Calculations with HSE06@PBE, run in GPAW, supplied the minimum direct gaps of the 10 crystals that contain niobium collected in the table below. The geometry of each crystal came from an earlier relaxation with r2SCAN, a method other than the one used for the values here. Unlike the other columns, the mean atomic mass needs no calculation of this kind, since it comes straight from the formula.

```
crystal                minimum direct gap (eV)  mean atomic mass (u)
Nb8Ag2O21 (C2/m)                         3.756                  41.8
TaNbSe5 (Pmm2)                           1.601                  95.5
Na3LiNb4O12 (C2)                         5.883                  32.0
Ta2Nb4O15 (Cm)                           4.743                  46.4
Nb2O5 (P2/m)                             4.241                  38.0
CsLaNb2O7 (P4/mmm)                       3.788                  51.8
NaLiNb2O6 (R3)                           5.273                  31.2
Ba3SrNb2O9 (P6_3/mmc)                    5.316                  55.3
TaNbSe5 (P1)                             0.990                  95.5
Ta2Nb4Se15 (Cm)                          1.008                  91.3
```

In most cases, the crystals with the higher mean atomic mass turn out to be the ones with the smaller minimum direct gap. Ba3SrNb2O9 and Nb8Ag2O21 go against the tendency: Ba3SrNb2O9 has the higher mean atomic mass of the two (55.3 u against 41.8 u), while its minimum direct gap is larger (5.316 eV against 3.756 eV). TaNbSe5 (P1) has the smallest minimum direct gap in the table (0.990 eV), and Na3LiNb4O12 the largest (5.883 eV).